The table below lists the maximum shift of a host atom and outward shift of the neighbours of 15 point defects in crystals that contain indium, as calculated with PBEsol in VASP.

| crystal | crystal structure | defect | max. shift of a host atom (Å) | mean outward shift of neighbours (Å) |
|---|---|---|---|---|
| Ga2InCuO4 | P-6m2 | Cu-on-Ga antisite, cell of 32 atoms | 0.04 | 0.0 |
| InAg6Sn | P4/mmm | Ag vacancy (next to 8 Ag and 4 Sn), cell of 31 atoms | 0.06 | 0.0 |
| InN | wurtzite | N vacancy, cell of 35 atoms | 0.06 | -0.1 |
| Sc2AlIn2N5 | Imm2 | Sc-on-In antisite (site 2 of 2), cell of 30 atoms | 0.08 | -0.1 |
| AgInTe2 | R-3m | Te-on-Ag antisite, cell of 28 atoms | 0.12 | 0.1 |
| AlIn2Sb2As | P3m1 | In-on-Al antisite, cell of 24 atoms | 0.13 | 0.1 |
| GaInAs2 | R3m | In-on-Ga antisite, cell of 28 atoms | 0.14 | 0.1 |
| YSc2In2N5 | Cm | N vacancy (next to 3 In and 3 Sc), cell of 29 atoms | 0.16 | 0.1 |
| GaIn3N4 | P-43m | Ga-on-In antisite, cell of 32 atoms | 0.16 | -0.2 |
| Ga2InAsP2 | Cm | In vacancy, cell of 35 atoms | 0.30 | -0.3 |
| In4As3P | R3m | As vacancy (site 1 of 3), cell of 31 atoms | 0.33 | -0.2 |
| Al3InO6 | Cm | Al vacancy (site 1 of 3), cell of 29 atoms | 0.34 | 0.2 |
| YSc3In2N6 | Amm2 | N vacancy (next to 1 In and 5 Sc), cell of 23 atoms | 0.38 | 0.0 |
| Ga2InSb2P | Imm2 | Sb-on-Ga antisite (next to 2 P and 2 Sb), cell of 30 atoms | 0.44 | 0.2 |
| AlGa2InP4 | Cm | Ga vacancy (site 1 of 2), cell of 31 atoms | 0.69 | -0.2 |

Knowing the maximum shift of a host atom of a crystal in this table does not allow a reliable estimate of its outward shift of the neighbours.